**Crystals of space group C222 compared by maximum zone-centre phonon frequency without LO shift, transverse speed of sound and bulk modulus**

Each row of the table belongs to one of 13 crystals of space group C222 and gives maximum zone-centre phonon frequency without LO shift, transverse speed of sound and bulk modulus, calculated with SevenNet-l3i5 in SevenNet.

| crystal | max. phonon at Γ, no LO shift (cm⁻¹) | transverse speed of sound (km/s) | bulk modulus (GPa) |
|---|---|---|---|
| Hf2CoNi3Si4 | 496 | 2.50 | 199 |
| Ta2NbSi6 | 383 | 3.25 | 180 |
| Hf3NbO8 | 756 | 2.11 | 180 |
| ZrHfNb2O8 | 732 | 2.16 | 169 |
| ZrTi2NbO8 | 740 | 2.69 | 163 |
| Ti3NbO8 | 659 | 2.91 | 154 |
| HfTi3Si8 | 420 | 3.52 | 153 |
| TiCr2Ge6 | 287 | 2.66 | 119 |
| CoNiSn8 | 151 | 1.28 | 59 |
| NiPdSn8 | 129 | 1.10 | 53 |
| CoCuSn8 | 153 | 1.14 | 53 |
| GaInSb2 | 126 | 1.55 | 47 |
| NiAuSn8 | 130 | 1.01 | 46 |

As a rule, a higher bulk modulus goes with a higher maximum zone-centre phonon frequency without LO shift in this table. Compare Hf2CoNi3Si4 with ZrTi2NbO8: Hf2CoNi3Si4 has the higher bulk modulus, 199 GPa against 163 GPa, and still its maximum zone-centre phonon frequency without LO shift (496 cm⁻¹) is lower than that of ZrTi2NbO8 (740 cm⁻¹). Taking the 4 crystals that contain oxygen as one group, their mean maximum zone-centre phonon frequency without LO shift is 722 cm⁻¹, against 253 cm⁻¹ for the rest.